## Volume per atom and density for crystals that contain carbon

We calculated the volume per atom and density of 16 crystals that contain carbon. The method was r2SCAN, and the program was VASP. The results are in the table. No calculation was needed for the mean atomic mass. The formula fixed it.

```
crystal     structure  volume per atom (Å³)  mean atomic mass (u)  density (g/cm³)
CsAuC2N2          R-3                  28.6                 63.65             3.70
TaSi4Ge4C         R3m                  19.5                 59.58             5.07
SnC          wurtzite                  16.1                 65.36             6.72
Ti2SnC       P6_3/mmc                  14.9                 56.61             6.30
ZrTa3C2          C2/m                  14.5                109.68            12.55
HfWC             P3m1                  14.0                124.78            14.83
HfVSiC            R3m                  13.6                 67.38             8.22
Ti8C5            R-3m                  12.4                 34.08             4.57
Al4CO4         Cmc2_1                  12.4                 20.44             2.75
Si5PbC6            Cm                  11.4                 34.97             5.08
Hf3Mo3C2N4      P-3m1                  11.4                 75.28            10.97
Ta3Nb2WC6       P-62m                  11.4                 82.05            11.99
HfWC2          P4/mmm                  11.2                 96.59            14.30
Ta2NbC3          Cmcm                  11.2                 81.81            12.15
Ta2NbSi2C5       Imm2                  10.2                 57.10             9.29
CO2          P4_12_12                   7.5                 14.67             3.23
```

The density ranged from 2.75 g/cm³ for Al4CO4 to 14.83 g/cm³ for HfWC. We saw a tendency in the table. Where the density was higher, the mean atomic mass was mostly higher too. An exception appeared with Ti2SnC. Its density of 6.30 g/cm³ exceeded the 3.70 g/cm³ of CsAuC2N2. Its mean atomic mass of 56.61 u was nonetheless lower than that of CsAuC2N2, which was 63.65 u. Why was CsAuC2N2 less dense than Ti2SnC despite its heavier atoms? Its atoms took up more room, 28.6 Å³ against 14.9 Å³. Density is mean atomic mass divided by volume per atom, so the volume settled it. The mean density was 13.71 g/cm³ for the 3 crystals that contain tungsten. It was 6.97 g/cm³ for all other crystals.

These calculations did not show whether every crystal here can be made. Some exist only on paper.